We take 12 crystals of space group P3m1 and compare their minimum direct gaps, calculated with HSE06 using VASP. We used structures already relaxed with PBE and did not relax them again. Unlike the other columns, the mean atomic mass is fixed by the formula rather than calculated.

```
crystal,mean atomic mass (u),minimum direct gap (eV)
BaCd2TeC,100.35,0.578
In6AsP5,76.56,0.943
TiSi2C3,23.34,1.888
GaInBN3,39.56,1.810
ZnPbTe2,131.94,1.818
Si3Pb2C5,55.87,0.989
Si5Ge6Sn,57.91,0.342
LaAgSeO,85.44,0.917
YAl2GaN4,33.58,3.520
SiC3,16.03,4.535
Mg2PI,51.62,2.901
Al2GaAs3,58.08,1.805
```

The largest minimum direct gap belongs to SiC3, at 4.535 eV, and the smallest minimum direct gap to Si5Ge6Sn, at 0.342 eV. Crystals with a larger minimum direct gap tend to have a lower mean atomic mass, though not in every case.

The trend fails for ZnPbTe2 and Si5Ge6Sn. ZnPbTe2 leads in minimum direct gap, 1.818 eV to 0.342 eV, and yet its mean atomic mass of 131.94 u is higher than the 57.91 u of Si5Ge6Sn. Same minimum direct gap roughly, 1.810 eV for GaInBN3 and 1.818 eV for ZnPbTe2, but a clear gap in mean atomic mass, 39.56 u against 131.94 u.